Density of states near the Fermi level and mean nearest-neighbour distance for films that contain titanium

Quantum ESPRESSO 7.5 calculations with LDA give the density of states near the Fermi level and mean nearest-neighbour distance listed here for 11 films that contain titanium.

```
crystal        crystal structure                     film  DOS within 0.2 eV of the Fermi level (states/eV per atom)  mean nearest-neighbour distance (Å)
TiSi2(001)                  Cmcm                    8.8 Å                                                      0.344                               2.4444
Ti2CN(11-20)                R-3m                    8.9 Å                                                      0.427                               2.0341
TiAl2(010)                  Cmmm                   17.9 Å                                                      0.447                               2.6798
TiVCN(11-20)                 R3m                    4.4 Å                                                      0.506                               1.9718
Ti2N(001)               I4_1/amd                   10.9 Å                                                      0.606                               2.0214
ZrTiN2(10-10)               R-3m                    3.6 Å                                                      0.665                               2.0317
TiSi(010)                      –  10 Å, Ti at the surface                                                      0.702                               2.6011
TiNi(001)                   Cmcm                   13.8 Å                                                      0.816                               2.4711
Ti2O3(0001)                 R-3c                   11.5 Å                                                      0.846                               1.9259
Ti4AlSi3(001)                  –  10 Å, Al at the surface                                                      0.925                               2.4620
ZrTiN(100)                Pmn2_1                    4.7 Å                                                      1.001                               2.0004
```

The mean nearest-neighbour distance does not follow the density of states near the Fermi level in any clear way here. Density of states near the Fermi level ranges from 0.344 states/eV per atom for TiSi2(001) to 1.001 states/eV per atom for ZrTiN(100).